**Calculated minimum direct gaps of crystals of space group Fm-3m**

For 11 crystals of space group Fm-3m, the minimum direct gaps are given in the following table. The values were obtained from calculations with GLLB-SC in GPAW 26.7.0. The structures were not relaxed in these calculations. They had already been relaxed with r2SCAN. The mean atomic mass in the table is not a result of the calculations. It follows directly from the formula.

```json
[
  {"crystal": "Li3Bi", "minimum direct gap (eV)": 1.822, "mean atomic mass (u)": 57},
  {"crystal": "Cs2AgSbBr6", "minimum direct gap (eV)": 2.645, "mean atomic mass (u)": 97},
  {"crystal": "Li3Sb", "minimum direct gap (eV)": 3.367, "mean atomic mass (u)": 36},
  {"crystal": "Li3As", "minimum direct gap (eV)": 3.835, "mean atomic mass (u)": 24},
  {"crystal": "TiSnPb2O6", "minimum direct gap (eV)": 4.498, "mean atomic mass (u)": 68},
  {"crystal": "MgWPb2O6", "minimum direct gap (eV)": 4.519, "mean atomic mass (u)": 72},
  {"crystal": "Sr2MgWO6", "minimum direct gap (eV)": 5.042, "mean atomic mass (u)": 48},
  {"crystal": "Cs2YAgBr6", "minimum direct gap (eV)": 5.825, "mean atomic mass (u)": 94},
  {"crystal": "Cs2YAgCl6", "minimum direct gap (eV)": 6.956, "mean atomic mass (u)": 68},
  {"crystal": "BiF3", "minimum direct gap (eV)": 7.921, "mean atomic mass (u)": 66},
  {"crystal": "NaSbF6", "minimum direct gap (eV)": 9.663, "mean atomic mass (u)": 32}
]
```

The minimum direct gap ranges from 1.822 eV for Li3Bi to 9.663 eV for NaSbF6. A clear link between mean atomic mass and minimum direct gap is not apparent in this set of crystals.